Minimum direct gap and effective hole mass computed for crystals of space group I4/mmm

The table lists the minimum direct gap and effective hole mass of 7 crystals of space group I4/mmm, calculated with PBEsol in VASP. Structure relaxation was done separately, with PBE, before these runs.

| crystal | minimum direct gap (eV) | hole mass (mₑ) |
|---|---|---|
| Ca3Zr2O7 | 3.355 | 1.37 |
| Mg4ZnO5 | 3.346 | 0.84 |
| Sr4Sb2O | 1.058 | 0.26 |
| Sr4Hf3O10 | 3.812 | 1.37 |
| Li4AgBr5 | 3.176 | 0.51 |
| Zr2Pb3O7 | 2.007 | 0.55 |
| Ca3Br4F2 | 4.066 | 2.00 |

Compared pair by pair, the crystal whose effective hole mass is larger usually has the larger minimum direct gap too. Zr2Pb3O7 and Li4AgBr5 go against this tendency. Zr2Pb3O7 has the larger effective hole mass (0.55 mₑ against 0.51 mₑ), yet its minimum direct gap is smaller: 2.007 eV against 3.176 eV. Of all entries, Ca3Br4F2 has the largest effective hole mass (2.00 mₑ) and Sr4Sb2O the smallest effective hole mass (0.26 mₑ).